The table lists maximum shift of a host atom, defect formation energy and maximum gap near the Fermi level for 12 hydrogen interstitials, calculated with PBEsol in Quantum ESPRESSO 7.5.

```
crystal,crystal structure,defect,max. shift of a host atom (Å),defect formation energy (eV),max. gap near the Fermi level (eV)
SrCl2,fluorite,"H interstitial, cell of 25 atoms",0.01,2.220,2.9
LaCuSO,P4/nmm,"H interstitial, cell of 33 atoms",0.21,2.194,1.4
MgGa2O4,Imma,"H interstitial, cell of 29 atoms",0.25,2.062,2.5
ZrHfO4,Pc,"H interstitial, cell of 25 atoms",0.25,2.048,3.8
BaZrO3,cubic perovskite,"H interstitial, cell of 36 atoms",0.30,2.023,3.2
La2SO2,P-3m1,"H interstitial, cell of 31 atoms",0.04,1.842,2.3
Al8SbAs7,Pm,"H interstitial, cell of 33 atoms",0.41,1.603,1.1
Ge3N4,P31c,"H interstitial, cell of 29 atoms",0.13,1.389,2.0
YSc2Al3N6,C2,"H interstitial, cell of 37 atoms",0.28,1.329,0.9
PbTe,rock salt,"H interstitial, cell of 33 atoms",0.27,1.287,0.4
Sr3AsCl3,Pm-3m,"H interstitial, cell of 29 atoms",0.13,1.089,0.6
RuSi,P2_13,"H interstitial, cell of 33 atoms",0.10,0.600,0.3
```

No crystal here exceeds the maximum gap near the Fermi level of the H interstitial in ZrHfO4, which is 3.8 eV, and none falls below that of the H interstitial in RuSi, which is 0.3 eV. There is a tendency for the defect formation energy to be higher in crystals whose maximum gap near the Fermi level is larger.

Compare the H interstitial in BaZrO3 with the H interstitial in LaCuSO. With 3.2 eV, the H interstitial in BaZrO3 has a larger maximum gap near the Fermi level than the H interstitial in LaCuSO (1.4 eV), and still its defect formation energy of 2.023 eV is lower than that of the H interstitial in LaCuSO, which is 2.194 eV. A mean maximum gap near the Fermi level of 2.6 eV holds for the 5 crystals that contain oxygen, compared with 1.2 eV for the others. The defects are neutral, and their energies refer to atoms exchanged with the pure elements.